For 7 crystals that contain tin we ran LDA calculations in ABINIT. The table shows the resulting minimum direct gaps. The geometries come from an earlier relaxation with r2SCAN+D3(BJ). The mean atomic mass in the table is not a calculated result. It follows directly from the formula.

```
crystal     structure  mean atomic mass (u)  minimum direct gap (eV)
SnS2        CdI2 type                    61                    1.680
SnS2           P6_3mc                    61                    1.360
SnO            Pmn2_1                    67                    2.033
HfSn2S6         P-3m1                    68                    1.511
SiSn3Se4S4      P-3m1                    69                    0.507
TiSn3Se4S4      P-3m1                    71                    0.265
ZrSn3Se4S4      P-3m1                    74                    0.906
```

Crystals with a larger minimum direct gap tend to have a lower mean atomic mass, though not in every case. The tendency does not hold for SnO and SnS2 (P6_3mc). The minimum direct gap of SnO is 2.033 eV and that of SnS2 (P6_3mc) is 1.360 eV, but the mean atomic mass of SnO (67 u) is higher than that of SnS2 (P6_3mc) (61 u). Taking only the 3 crystals that contain selenium, the mean minimum direct gap comes to 0.559 eV. The rest of the table gives 1.646 eV. The largest minimum direct gap in the table belongs to SnO (2.033 eV). The smallest minimum direct gap belongs to TiSn3Se4S4 (0.265 eV).